Crystals of space group R-3m, calculated shear modulus, formation energy, elastic constant C44 and mean nearest-neighbour distance

For 16 crystals of space group R-3m, shear modulus, formation energy, elastic constant C44 and mean nearest-neighbour distance were calculated with MACE-MPA-0, using MACE 0.3.16.

| crystal | shear modulus (GPa) | formation energy (eV/atom) | C44 (GPa) | mean nearest-neighbour distance (Å) |
|---|---|---|---|---|
| ZrTiO4 | 84.28 | -3.1701 | 166.7 | 2.1164 |
| Zr4HfCN4 | 148.22 | -1.6143 | 165.9 | 2.2898 |
| Zr3Hf4N7 | 128.44 | -1.7918 | 149.4 | 2.2591 |
| NbMo3 | 100.95 | -0.0662 | 133.0 | 2.7603 |
| V5CN4 | 90.77 | -0.9211 | 108.4 | 2.0293 |
| Hf5Si4N | 48.05 | -0.7105 | 104.6 | 2.5545 |
| MnFeCo3Ni3 | 91.83 | -0.0354 | 80.7 | 2.5179 |
| Mg2AlIn3O8 | 64.16 | -2.2517 | 60.4 | 2.0266 |
| Fe4Pd | 63.17 | 0.0628 | 56.6 | 2.4768 |
| TiTaAl3Co3 | 62.84 | -0.2185 | 51.6 | 2.6471 |
| CaLaPO | 31.34 | -2.1390 | 49.9 | 2.5026 |
| Ge4SnSe5 | 29.02 | -0.2588 | 48.3 | 2.8529 |
| Fe3Mo3Sn2 | 27.80 | 0.1958 | 27.3 | 2.6196 |
| BaMgC2O6 | 32.31 | -2.3289 | 18.3 | 1.5453 |
| AgAsS2 | 21.62 | -0.0427 | 15.1 | 2.6502 |
| K4TeSe | 6.58 | -1.0709 | 8.2 | 3.3937 |

The highest shear modulus belongs to Zr4HfCN4 (148.22 GPa), the lowest to K4TeSe (6.58 GPa). The elastic constant C44 and the shear modulus tend to rise together: a higher elastic constant C44 mostly comes with a higher shear modulus. The trend fails for ZrTiO4 against NbMo3. Elastic constant C44: 166.7 GPa and 133.0 GPa. Shear modulus: 84.28 GPa and 100.95 GPa. So ZrTiO4 has the higher elastic constant C44, yet its shear modulus is lower. Hf5Si4N is also an exception. Its elastic constant C44 is higher than that of Mg2AlIn3O8 (104.6 GPa against 60.4 GPa), yet its shear modulus is lower (48.05 GPa against 64.16 GPa). The elastic constant C44 barely separates ZrTiO4 from Zr4HfCN4 (166.7 GPa, 165.9 GPa). The shear modulus does: 84.28 GPa for ZrTiO4, 148.22 GPa for Zr4HfCN4. Split by whether they contain zirconium, the crystals give mean shear modulus values of 120.31 GPa (3 crystals) and 51.57 GPa (the rest).